The table lists transverse speed of sound and minimum optical phonon frequency for 12 crystals of space group Pmmm, calculated with PBEsol in the unnamed plane-wave code.

```
crystal,transverse speed of sound (km/s),min. optical phonon at Γ (cm⁻¹)
Cu2AuPd6Sn3,2.0,54
Ca3SnSe4,2.6,61
TiIrSi2,2.0,65
Ag3Pt,1.8,77
HfTa3C4,4.0,94
MnZnNiRh,2.8,97
NiCuPdSn,2.4,115
MnInNiRh,2.7,115
Hf3NbN4,3.6,116
MnGaNiRh,2.9,138
MnAlNiRh,3.0,163
Ti3NbN4,5.6,165
```

The minimum optical phonon frequency spans 54 cm⁻¹ (Cu2AuPd6Sn3) to 165 cm⁻¹ (Ti3NbN4). Where the minimum optical phonon frequency is higher, the transverse speed of sound is higher in most cases.

The comparison between MnGaNiRh and HfTa3C4 breaks the pattern. The minimum optical phonon frequency is 138 cm⁻¹ for MnGaNiRh and 94 cm⁻¹ for HfTa3C4, but the transverse speed of sound of MnGaNiRh, 2.9 km/s, is lower than the 4.0 km/s found for HfTa3C4. A further exception: Ag3Pt has the higher minimum optical phonon frequency (77 cm⁻¹ against 61 cm⁻¹), yet its transverse speed of sound is lower than that of Ca3SnSe4 (1.8 km/s against 2.6 km/s). For MnAlNiRh and Ti3NbN4 the minimum optical phonon frequency is close, 163 cm⁻¹ against 165 cm⁻¹, while the transverse speed of sound clearly differs, 3.0 km/s against 5.6 km/s. The minimum optical phonon frequency drops steadily down the group: MnAlNiRh 163 cm⁻¹, MnGaNiRh 138 cm⁻¹, MnInNiRh 115 cm⁻¹.